Basal-plane thermal expansion coefficient at 300 K and Debye temperature, calculated for crystals of two elements

Listed below are basal-plane thermal expansion coefficient at 300 K and Debye temperature of 10 crystals of two elements. All values were calculated with PET-OMAD-S using UPET.

\begin{tabular}{lrr}
\hline
crystal & basal-plane thermal expansion coefficient at 300 K (×10⁻⁶/K) & elastic Debye temperature (K) \\
\hline
BaO2 (I4/mmm) & 35.4 & 341 \\
SrGa2 (P6/mmm) & 25.8 & 262 \\
Al3Rh (P-6m2) & 17.3 & 384 \\
Hg2Pt (P4/mmm) & 13.6 & 166 \\
TaPd (P4/mmm) & 12.9 & 325 \\
PdTe (NiAs type) & 12.8 & 197 \\
NiTe (NiAs type) & 11.2 & 262 \\
Si3Sn (P3m1) & 5.6 & 367 \\
SiGe (P3m1) & 3.0 & 406 \\
CdS (P6\_3mc) & 2.1 & 212 \\
\hline
\end{tabular}

SiGe has the highest Debye temperature in the table, 406 K. The lowest belongs to Hg2Pt, with 166 K. Knowing the basal-plane thermal expansion coefficient at 300 K of a crystal here says little about its Debye temperature. With basal-plane thermal expansion coefficient at 300 K 12.9 ×10⁻⁶/K for TaPd and 12.8 ×10⁻⁶/K for PdTe, the two are close, yet their Debye temperatures differ clearly: 325 K against 197 K.